For 9 crystals that contain gallium, the table gives the density and volume per atom as calculated with PET-OMat-S in UPET.

| crystal | structure | density (g/cm³) | volume per atom (Å³) |
|---|---|---|---|
| GaAgTe2 | P-42_1m | 6.7 | 26.831 |
| GaInAs2 | R3m | 5.2 | 26.778 |
| AlGa2InSb4 | P222_1 | 6.3 | 25.134 |
| Ga2In3 | I4/mmm | 6.6 | 24.461 |
| GaInAsN | Pm | 5.8 | 19.542 |
| LiGa2CuS4 | I-42m | 3.6 | 19.529 |
| GaAl3As4 | Pm-3m | 5.0 | 18.881 |
| ScGaInBN4 | P2/m | 4.6 | 13.437 |
| Al5Ga2N7 | R3m | 4.0 | 10.964 |

Of all entries, GaAgTe2 shows the largest volume per atom (26.831 Å³), while Al5Ga2N7 shows the smallest volume per atom (10.964 Å³). The density and the volume per atom mostly go up together in this table. Compare Ga2In3 and GaInAs2. The density of Ga2In3 is higher, 6.6 g/cm³ against 5.2 g/cm³, but its volume per atom is smaller: 24.461 Å³ against 26.778 Å³. The trend fails for ScGaInBN4 and LiGa2CuS4 too. Here ScGaInBN4 carries the higher density (4.6 g/cm³ against 3.6 g/cm³), while the volume per atom of ScGaInBN4, 13.437 Å³, is smaller than the 19.529 Å³ of LiGa2CuS4. To get the density, take the mean atomic mass in u, divide it by the volume per atom in Å³, and multiply by 1.6605. The result is in g/cm³. On average, the volume per atom is 14.648 Å³ for the 3 crystals that contain nitrogen and 23.602 Å³ for the others.